Calculations with MACE-MPA-0 in MACE provide the volume per atom, maximum zone-centre phonon frequency without LO shift and formation energy of 12 crystals of two elements, which are set out in the table below. The mean atomic mass is listed for reference. It was not computed. It is fixed by the formula.

| crystal | volume per atom (Å³) | max. phonon at Γ, no LO shift (cm⁻¹) | formation energy (eV/atom) | mean atomic mass (u) |
|---|---|---|---|---|
| Al3Sn (Pm-3n) | 19.99 | 308.33 | 0.2102 | 50 |
| MnCo3 (P-6m2) | 10.72 | 187.84 | 0.0411 | 58 |
| GaNi (CsCl type) | 12.42 | 193.56 | −0.3681 | 64 |
| Ge4Sn (R3m) | 25.61 | 252.35 | 0.0372 | 82 |
| CuRh (WC type) | 13.31 | 224.28 | 0.0696 | 83 |
| CuAg (R-3m) | 15.24 | 191.08 | 0.1289 | 86 |
| Ge7Sn5 (C2) | 25.75 | 210.75 | 0.1620 | 92 |
| Zn3Au (P-6m2) | 15.86 | 173.94 | −0.0696 | 98 |
| HfNi2 (cubic Laves) | 13.89 | 306.83 | −0.4767 | 99 |
| LiAu (CsCl type) | 15.39 | 307.22 | −0.5444 | 102 |
| Ga2Pt (antifluorite) | 18.07 | 154.65 | −0.6035 | 112 |
| Nb3W4 (C2/m) | 16.88 | 261.36 | −0.0568 | 145 |

For Al3Sn the maximum zone-centre phonon frequency without LO shift is 308.33 cm⁻¹. No crystal in the table goes above that. For Ga2Pt it is 154.65 cm⁻¹, and none goes below. In this table, knowing the volume per atom of a crystal tells you little about its maximum zone-centre phonon frequency without LO shift. The two are not clearly linked.